Computed values of maximum atomic spin moment, density of states near the Fermi level and mean nearest-neighbour distance for crystals of space group I4/mmm

Calculations with r2SCAN in VASP 6.6.1 were carried out for 10 crystals of space group I4/mmm, and the resulting maximum atomic spin moment, density of states near the Fermi level and mean nearest-neighbour distance are tabulated below. The mean atomic mass is included for reference. It is fixed by the formula and does not come from the calculations.

\begin{tabular}{lrrrr}
\hline
crystal & mean atomic mass (u) & max. spin moment of an atom (μB) & DOS within 0.2 eV of the Fermi level (states/eV per atom) & mean nearest-neighbour distance (Å) \\
\hline
CuF & 41.3 & 0.07 & 0.5 & 2.15 \\
CaCo2As2 & 61.6 & 0.85 & 0.4 & 2.48 \\
Sc2NiO4 & 30.4 & 1.58 & 0.1 & 1.89 \\
KFe2As2 & 60.1 & 1.83 & 0.5 & 2.58 \\
VCu8 & 62.1 & 2.13 & 0.5 & 2.51 \\
TiGa5Fe2 & 63.5 & 2.60 & 0.4 & 2.63 \\
VAg8 & 101.5 & 2.75 & 0.5 & 2.89 \\
Sm2TeO2 & 92.1 & 4.97 & 1.3 & 2.55 \\
GdRu2Ge2 & 100.9 & 6.83 & 0.5 & 2.59 \\
GdRu2Pb2 & 154.8 & 6.84 & 0.5 & 2.80 \\
\hline
\end{tabular}

The largest maximum atomic spin moment in the table is found for GdRu2Pb2, at 6.84 μB, and the smallest maximum atomic spin moment for CuF, at 0.07 μB. If the crystals are compared pairwise, the one with the higher mean atomic mass mostly also has the larger maximum atomic spin moment. The trend does not hold for CuF and Sc2NiO4: although CuF has the higher mean atomic mass of the two (41.3 u against 30.4 u), its maximum atomic spin moment of 0.07 μB is smaller than the 1.58 μB of Sc2NiO4.